Calculated surface energy, work function and mean nearest-neighbour distance of films with (110) faces

For 12 films with (110) faces, the table gives surface energy, work function and mean nearest-neighbour distance. The values come from r2SCAN calculations that I run in the unnamed code.

| crystal | crystal structure | film | surface energy (J/m²) | work function (eV) | mean nearest-neighbour distance (Å) |
|---|---|---|---|---|---|
| Sn(110) | fcc | 5.1 Å | 0.290 | 4.31 | 3.15 |
| Zr3AlIn2(110) | P4/mmm | 8.7 Å | 1.417 | 3.86 | 3.01 |
| Li(110) | bcc | 12.1 Å | 0.485 | 3.22 | 2.95 |
| AuPd(110) | P4/mmm | 8.0 Å | 1.476 | 5.31 | 2.81 |
| Li2GaAu(110) | F-43m | 4.4 Å | 0.747 | 3.16 | 2.56 |
| TiPtGe(110) | half-Heusler | 8.4 Å | 2.114 | 4.29 | 2.51 |
| Ta2Ni3(110) | P4/nmm | 6.6 Å | 2.406 | 4.68 | 2.49 |
| HfNiGe(110) | half-Heusler | 10.2 Å | 2.387 | 4.16 | 2.46 |
| NiCu(110) | P4/mmm | 12.2 Å | 2.198 | 4.90 | 2.45 |
| TiCo2Hg(110) | Heusler | 8.6 Å | 1.730 | 4.58 | 2.42 |
| TiNiGe(110) | half-Heusler | 5.9 Å | 2.408 | 4.27 | 2.37 |
| RuOsB4(110) | Pmm2 | 7.3 Å | 2.203 | 5.43 | 1.89 |

Sn(110) has the largest mean nearest-neighbour distance in the table, 3.15 Å, and RuOsB4(110) the smallest, 1.89 Å. Crystals with a larger mean nearest-neighbour distance mostly have a lower surface energy, though not without exception. Ta2Ni3(110) and TiCo2Hg(110) go against this: Ta2Ni3(110) has the larger mean nearest-neighbour distance (2.49 Å against 2.42 Å), yet its surface energy is higher, 2.406 J/m² against 1.730 J/m². Li2GaAu(110) and TiPtGe(110) have nearly the same mean nearest-neighbour distance, 2.56 Å and 2.51 Å, but their surface energy differs clearly: 0.747 J/m² against 2.114 J/m².